**Elastic constant C44 and maximum zone-centre phonon frequency without LO shift of crystals that contain gallium**

This table gives calculated elastic constant C44 and maximum zone-centre phonon frequency without LO shift of 21 crystals that contain gallium. The calculations were done with MACE-MPA-0 in MACE 0.3.16.

```
crystal	structure	C44 (GPa)	max. phonon at Γ, no LO shift (cm⁻¹)
Mn3Ga2Co6Sn	P-3m1	72.6	245.01
AlGa6As3P4	R3m	36.2	420.49
Ga2InBiO6	P-3m1	89.7	605.74
ScAl2GaSe6	R3	22.9	269.52
GaIn2As2N	P3m1	21.1	486.47
GaPO4	I-4	20.8	1008.35
Ga4InAuSe8	F-43m	29.3	214.88
ScGaCu2S4	I-42m	25.6	331.47
NbGaP	P-62m	21.7	315.64
Ga3In2N5	R3m	50.5	676.79
V2Ga2CoRe3	R3m	82.1	241.98
V4GaNi4Si3	P-43m	67.8	328.88
Y2Sc2GaN5	R3m	90.8	592.81
GaInBi2O6	R3	38.4	547.82
Al6GaP7	R3m	38.0	449.27
NaEuGa6	P4/mmm	26.2	223.98
NbGaGeC	P3m1	15.9	439.28
Ga6As3P2N	P3m1	30.2	527.77
Ca2GaAgTe4	I-42m	5.7	179.46
VGaP	P-62m	11.2	401.88
GaIn2Sb3	P-3m1	32.6	102.30
```

No consistent trend connects the maximum zone-centre phonon frequencies without LO shift to the elastic constants C44 in this set. Y2Sc2GaN5 has the highest elastic constant C44 in the table (90.8 GPa), and Ca2GaAgTe4 has the lowest elastic constant C44 (5.7 GPa).